## Point defects in crystals that contain oxygen: calculated maximum shift of a host atom, maximum gap near the Fermi level and outward shift of the neighbours

The maximum shift of a host atom, maximum gap near the Fermi level and outward shift of the neighbours of 8 point defects in crystals that contain oxygen are listed below. They were computed with VASP, using PBE.

| crystal | crystal structure | defect | max. shift of a host atom (Å) | max. gap near the Fermi level (eV) | mean outward shift of neighbours (Å) |
|---|---|---|---|---|---|
| Mg2VBiO6 | Pnma | V vacancy, cell of 39 atoms | 1.4 | 0.6 | -0.14 |
| Si4SN4O | Cm | N vacancy (site 1 of 2), cell of 29 atoms | 0.3 | 1.4 | -0.08 |
| ZrHf3O8 | Amm2 | Hf vacancy (site 2 of 2), cell of 23 atoms | 0.3 | 4.2 | 0.26 |
| Li2O | antifluorite | Li vacancy, cell of 23 atoms | 0.2 | 5.3 | 0.09 |
| ZrHf2TiO8 | I-42m | O vacancy (3-fold site), cell of 23 atoms | 0.2 | 2.3 | -0.03 |
| Mg3ZnO4 | R-3m | Mg vacancy (site 1 of 2), cell of 31 atoms | 0.2 | 3.0 | 0.13 |
| SiO2 | P4_2/mnm | O vacancy, cell of 23 atoms | 0.1 | 3.5 | -0.04 |
| AlGa3O6 | Cm | Al-on-Ga antisite (site 1 of 3), cell of 30 atoms | 0.1 | 2.5 | -0.06 |

As a tendency, the outward shift of the neighbours is larger in crystals whose maximum gap near the Fermi level is larger. This does not hold for every pair. Compare the Li vacancy in Li2O with the Hf vacancy in ZrHf3O8. The maximum gap near the Fermi level is larger for the Li vacancy in Li2O (5.3 eV) than for the Hf vacancy in ZrHf3O8 (4.2 eV). Still, the outward shift of the neighbours of the Li vacancy in Li2O is smaller, at 0.09 Å against 0.26 Å. Of all crystals in the table, the Hf vacancy in ZrHf3O8 has the largest outward shift of the neighbours, at 0.26 Å. The smallest outward shift of the neighbours belongs to the V vacancy in Mg2VBiO6, at -0.14 Å.